# Computed net spin moments per atom for crystals that contain gadolinium

We calculated the net spin moments per atom of 10 crystals that contain gadolinium with PBE+U, using VASP 6.6.1, and collected the results in this table. No calculation is needed for the mean atomic mass, since the formula fixes it.

| crystal | structure | mean atomic mass (u) | net moment per atom (μB) |
|---|---|---|---|
| Sr3GdMn4O12 | Pm | 41.6 | 1.00 |
| Gd3AlP3 | Cmce | 84.5 | 3.12 |
| Na7GdIn4 | C222_1 | 64.8 | 0.69 |
| Sr2Gd2Pd5P5 | Cmcm | 84.1 | 0.00 |
| Ba3Gd2Al5Sn | P-6m2 | 89.1 | 1.38 |
| GdAl9Co2 | P6/mmm | 43.2 | 0.63 |
| SrGd2Se4 | I-42d | 102.6 | 0.00 |
| Gd2V2Cr4Mo | P2_1/c | 80.0 | 1.12 |
| Gd9In14Co7 | Fm-3m | 114.5 | 2.08 |
| GdMg2Ag9 | P6_3/mmc | 98.1 | 0.00 |

Gd3AlP3 and Sr2Gd2Pd5P5 nearly match in mean atomic mass (84.5 u and 84.1 u), while their values of net spin moment per atom, 3.12 μB and 0.00 μB, are clearly apart. Knowing the mean atomic mass of a crystal here doesn't tell you much about its net spin moment per atom. The 3 crystals that contain aluminium have a mean net spin moment per atom of 1.71 μB, the others one of 0.70 μB.

These calculations don't settle whether all of the crystals can be made, and some have so far appeared only on paper.